### Values of band gaps in crystals that contain hydrogen

What follows is a table of band gaps for 6 crystals that contain hydrogen, computed with evGW@r2SCAN in VASP 6.6.1. Before these calculations, the structures were relaxed with r2SCAN+D3(BJ), which is a different method from the one used for the values here. The mean atomic mass is fixed by the formula, so it is not something the calculations produced.

```
crystal          mean atomic mass (u)  band gap (eV)
H3C4O (P2_1/c)                      8          5.753
H3C4S (P2_1/c)                     10          4.918
H2C7O6 (P-1)                       12          5.197
H3SeC4 (P2_1/c)                    16          4.484
H2C7S6 (P-1)                       19          3.146
TeH3C4 (P2_1/c)                    22          3.901
```

On the whole, the band gap goes down as the mean atomic mass goes up: where the mean atomic mass is higher, the band gap is mostly smaller. An example that does not fit is H2C7O6, whose mean atomic mass of 12 u is higher than the 10 u of H3C4S, while its band gap, at 5.197 eV, is larger than the 4.918 eV of H3C4S.